What you see in the table are the minimum direct gap and effective electron mass of 6 crystals of space group R3m, calculated with mBJ using VASP. The crystal structures were relaxed beforehand with LDA, and these calculations start from those structures. Keep in mind that a calculation of this kind cannot show whether each of these crystals can actually be made. Some of them exist only on paper.

```
crystal     minimum direct gap (eV)  electron mass (mₑ)
SiC                            4.14                 0.5
SnPbTeS                        1.54                 0.4
ZrSnPb2O6                      4.04                 0.4
MgZn4S5                        3.95                 0.3
Cd2Sn2Se3S                     0.94                 0.2
SiSnC3                         0.52                 0.2
```

The minimum direct gap spans from 0.52 eV for SiSnC3 up to 4.14 eV for SiC. In general, a larger minimum direct gap comes with a larger effective electron mass in this table, with some exceptions. Not every pair fits. For MgZn4S5 the minimum direct gap is 3.95 eV and for SnPbTeS it is 1.54 eV, so MgZn4S5 is ahead there. Its effective electron mass, however, is smaller: 0.3 mₑ for MgZn4S5, 0.4 mₑ for SnPbTeS.